Here 8 crystals of three elements are set out with their mean nearest-neighbour distance, effective electron mass and formation energy. None of these figures is measured: each was computed with PBE in VASP 6.6.1.

| crystal | mean nearest-neighbour distance (Å) | electron mass (mₑ) | formation energy (eV/atom) |
|---|---|---|---|
| GaBi3O6 (R3) | 2.13 | 1.450 | -1.2812 |
| ScTlS2 (R-3m) | 2.76 | 0.874 | -1.3692 |
| Hf3SnO8 (I-42m) | 2.04 | 0.668 | -3.0158 |
| Zn3GeO4 (P3m1) | 2.02 | 0.237 | -1.2249 |
| ScAuO2 (R-3m) | 2.08 | 0.616 | -2.2310 |
| Si3Ge3N8 (Pm) | 1.78 | 0.368 | -0.5547 |
| ZnGeO3 (C2/c) | 1.81 | 0.288 | -1.5482 |
| ScInO3 (C2/m) | 2.07 | 0.410 | -2.4861 |

The largest effective electron mass in the table belongs to GaBi3O6, at 1.450 mₑ, and the smallest to Zn3GeO4, at 0.237 mₑ. Crystals with a larger mean nearest-neighbour distance tend, on the whole, to have a larger effective electron mass as well. Compare Zn3GeO4 with Si3Ge3N8. The mean nearest-neighbour distance of Zn3GeO4 is larger (2.02 Å against 1.78 Å), while its effective electron mass is smaller (0.237 mₑ against 0.368 mₑ).